Nitrogen-doped crystals: maximum atomic spin moment and gap between filled and empty levels

The following table covers 8 nitrogen-doped crystals. The maximum atomic spin moment and gap between filled and empty levels given there were calculated in SIESTA with PBE.

| crystal | crystal structure | defect | max. spin moment of an atom (μB) | gap between filled and empty levels (eV) |
|---|---|---|---|---|
| ZnO | wurtzite | N-doped, cell of 36 atoms | 0.36 | 0.0 |
| La2Hf2O7 | Fd-3m | N-doped, cell of 44 atoms | 0.56 | 0.0 |
| MgZn2CdO4 | P3m1 | N-doped, cell of 32 atoms | 0.48 | 0.0 |
| PbO2 | P4_2/mnm | N-doped, cell of 24 atoms | 1.02 | 0.1 |
| MgZnO2 | Cm | N-doped, cell of 32 atoms | 0.67 | 0.2 |
| KTaO3 | P4/mmm | N-doped, −1% biaxial strain in the (001) plane, cell of 30 atoms | 0.59 | 0.3 |
| TaNbAl2O8 | Cm | N-doped, cell of 36 atoms | 0.69 | 0.5 |
| RbNaH2O2 | Pm | N-doped, +1% biaxial strain in the (001) plane, cell of 36 atoms | 0.88 | 0.9 |

There is a general tendency for the gap between filled and empty levels to be larger where the maximum atomic spin moment is larger. An exception can be seen in N-doped PbO2, whose maximum atomic spin moment (1.02 μB) is larger than that of N-doped KTaO3 (0.59 μB), while its gap between filled and empty levels (0.1 eV) is smaller than that of N-doped KTaO3 (0.3 eV). Averaged over the 3 crystals that contain zinc, the maximum atomic spin moment is 0.50 μB. For the remaining crystals it is 0.75 μB. The maximum atomic spin moment is largest for N-doped PbO2 and smallest for N-doped ZnO, at 1.02 μB and 0.36 μB.